Table of band gaps for crystals that contain gallium

For 9 crystals that contain gallium, I calculated the band gaps with HSEsol in VASP. The results are in the table below. The structures were not relaxed in these calculations but had been relaxed with PBE before. The mean atomic mass in the table is not a result of the calculations. It follows directly from the formula. Please bear in mind that some of these crystals exist only on paper, and calculations of this kind cannot show whether all of them can be made.

```
crystal            band gap (eV)  mean atomic mass (u)
GaInSb2 (P-4m2)              0.0                 107.0
GaInSbAs (P3m1)              0.0                  95.3
Ga3SbAs2 (P3m1)              0.0                  80.1
GaIn2As3 (Cm)                0.2                  87.4
Sc8AlGaN10 (R-3m)            1.0                  29.8
Ga3AlAs4 (P-43m)             1.3                  67.0
AlGaAg2S4 (Aem2)             1.3                  55.1
AlGa3O6 (R3)                 4.7                  33.2
La2AlGaO6 (R-3)              5.9                  47.1
```

Crystals with a larger band gap tend, on the whole, to have a lower mean atomic mass. An exception can be seen in La2AlGaO6, whose band gap (5.9 eV) is larger than that of Sc8AlGaN10 (1.0 eV), while its mean atomic mass (47.1 u) is higher than that of Sc8AlGaN10 (29.8 u). The 5 crystals that contain aluminium have a mean band gap of 2.8 eV, the others one of 0.1 eV.